Calculations with PBE in VASP give the mean nearest-neighbour distance, density of states near the Fermi level and work function of the 10 films that contain palladium shown in the table.

```
crystal         crystal structure                     film  mean nearest-neighbour distance (Å)  DOS within 0.2 eV of the Fermi level (states/eV per atom)  work function (eV)
Pd2BC2(110)                I4/mmm                    4.1 Å                               1.7016                                                      0.501                 4.9
PdTeSe(010)                P2_1/c                    6.4 Å                               2.6043                                                      0.502                 5.0
CoPdSeO(11-20)                R3m                    6.3 Å                               1.9872                                                      0.608                 5.0
FeCoPd(100)                  I4mm                    5.6 Å                               2.4448                                                      0.832                 4.6
AuPd(100)                  P4/nmm                    7.2 Å                               2.7454                                                      0.972                 5.0
Ni3PdSiGe(010)             P2_1/m                    3.8 Å                               2.3263                                                      0.979                 4.7
VNiPd(110)                   Imm2                    8.6 Å                               2.4744                                                      1.262                 4.8
PdPt(100)                       –   9 Å, Pd at the surface                               2.7625                                                      2.142                 5.5
Pd5Pt2(001)                     –  14 Å, Pt at the surface                               2.7694                                                      2.224                 5.7
Pd2Rh(100)                   C2/m                   13.5 Å                               2.7061                                                      2.311                 5.2
```

Crystals with a larger work function generally have a larger mean nearest-neighbour distance. The tendency does not hold for Pd2BC2(110) and FeCoPd(100): the work function of Pd2BC2(110) is larger (4.9 eV against 4.6 eV), while its mean nearest-neighbour distance is smaller (1.7016 Å against 2.4448 Å).

The tendency likewise fails for CoPdSeO(11-20) and VNiPd(110), since CoPdSeO(11-20) combines the larger work function, 5.0 eV against 4.8 eV, with a smaller mean nearest-neighbour distance, 1.9872 Å against 2.4744 Å. The largest mean nearest-neighbour distance, 2.7694 Å, belongs to Pd5Pt2(001), the smallest, 1.7016 Å, to Pd2BC2(110).